The table below lists the mean nearest-neighbour distance and work function of 16 films that contain niobium. All values were calculated with r2SCAN in VASP.

| crystal | crystal structure | film | mean nearest-neighbour distance (Å) | work function (eV) |
|---|---|---|---|---|
| Zr3HfNbN5(010) | Imm2 | 6.8 Å | 2.191 | 2.23 |
| ZrTiNbN3(010) | Imm2 | 6.6 Å | 2.122 | 2.53 |
| Nb2VCN2(110) | I4/mmm | 8.6 Å | 2.089 | 3.27 |
| Nb3MoCN2(100) | I4mm | 8.7 Å | 2.116 | 3.31 |
| NbC(001) | rock salt | 6.7 Å | 2.166 | 3.52 |
| NbN(10-10) | NiAs type | 5.1 Å | 2.136 | 3.62 |
| NbAsP(100) | C2/m | 15.8 Å | 2.459 | 3.74 |
| TiNbC2(110) | P4/mmm | 8.8 Å | 2.132 | 3.83 |
| Nb2CN(100) | Imm2 | 8.9 Å | 2.144 | 4.02 |
| NbSi2(0001) | P6_422 | 6.6 Å | 2.588 | 4.08 |
| NbMo2(10-10) | P-3m1 | 3.9 Å | 2.453 | 4.21 |
| TiNbAl6(010) | C2/m | 9.5 Å | 2.688 | 4.41 |
| Ta2NbRu3(110) | P4/mmm | 4.3 Å | 2.586 | 4.44 |
| NbW4(110) | I4/mmm | 9.0 Å | 2.681 | 4.73 |
| NbNi3(100) | Pmmn | 8.4 Å | 2.493 | 4.77 |
| NbAs2(110) | C2/m | 9.3 Å | 2.593 | 5.08 |

Of all the crystals in the table, TiNbAl6(010) has the largest mean nearest-neighbour distance, at 2.688 Å, and Nb2VCN2(110) has the smallest mean nearest-neighbour distance, at 2.089 Å. There is a tendency in the table: where the work function is larger, the mean nearest-neighbour distance is usually larger as well. It is a tendency, not a strict law, so some crystals may not follow it. One exception is given by TiNbC2(110) and Zr3HfNbN5(010), with values of work function of 3.83 eV and 2.23 eV and values of mean nearest-neighbour distance of 2.132 Å and 2.191 Å. Here the crystal with the larger work function, TiNbC2(110), has the smaller mean nearest-neighbour distance. Nb2CN(100) and NbSi2(0001) have nearly the same work function, 4.02 eV and 4.08 eV, but their mean nearest-neighbour distance differs clearly: 2.144 Å against 2.588 Å.